### Elastic constant C13 and lattice parameter a of crystals of space group P4/nmm that contain arsenic

Table lists 12 crystals of space group P4/nmm that contain arsenic with elastic constant C13 and lattice parameter a, calculated with PBEsol in Quantum ESPRESSO.

```
crystal  C13 (GPa)  a (Å)
KMgAs        16.53   4.52
NaMgAs       19.82   4.38
BaZnAsF      39.35   4.20
NaZnAs       21.66   4.12
SrZnAsF      38.42   4.07
CaZnAsF      39.74   3.95
YCuAs2       67.88   3.87
ScCuAs2      76.77   3.77
LiBeAs       21.85   3.72
WSiAs       138.50   3.45
MoSiAs      120.67   3.44
TiVAs        89.93   3.42
```

KMgAs has the largest lattice parameter a in the table, 4.52 Å. TiVAs has the smallest, 3.42 Å. Crystals with a higher elastic constant C13 mostly have a smaller lattice parameter a. Counterexample: elastic constant C13 of CaZnAsF is higher than that of LiBeAs (39.74 GPa, 21.85 GPa), yet the lattice parameter a of CaZnAsF is larger (3.95 Å, 3.72 Å).